Calculations with PET-OMAD-S+D3(BJ) in UPET supply the density, elastic constant C11, elastic constant C12 and transverse speed of sound of the 11 crystals that contain gallium gathered in the following table.

| crystal | density (g/cm³) | C11 (GPa) | C12 (GPa) | transverse speed of sound (km/s) |
|---|---|---|---|---|
| GaSb (zinc blende) | 5.78 | 75.44 | 42.00 | 2.13 |
| Al2GaSbAs2 (I-4m2) | 4.55 | 111.75 | 28.19 | 2.66 |
| Ga2SbAs (P-4m2) | 5.66 | 112.05 | 25.93 | 2.45 |
| AlGaIn4N6 (P3m1) | 6.46 | 230.80 | 112.52 | 3.03 |
| GaBiTeO6 (P312) | 7.19 | 257.32 | 123.12 | 2.94 |
| AlGaInN3 (P3m1) | 5.76 | 279.92 | 122.43 | 3.73 |
| ScGa5N6 (P3m1) | 5.69 | 303.06 | 124.72 | 3.68 |
| Y2ScGaN4 (R3m) | 6.05 | 331.15 | 136.86 | 3.83 |
| YScGa2N4 (R-3m) | 6.35 | 372.05 | 158.18 | 3.51 |
| Sc2Al3GaN6 (P3m1) | 4.87 | 492.24 | 125.01 | 5.85 |
| GaAlN2 (R-3m) | 5.96 | 555.82 | 150.65 | 5.34 |

Where the elastic constant C11 is higher, the transverse speed of sound is usually higher too. Against this tendency, YScGa2N4 has a higher elastic constant C11 than AlGaInN3 (372.05 GPa against 279.92 GPa) but a lower transverse speed of sound (3.51 km/s against 3.73 km/s). For the 7 crystals that contain nitrogen, the transverse speed of sound averages 4.14 km/s, whereas the other crystals average 2.54 km/s.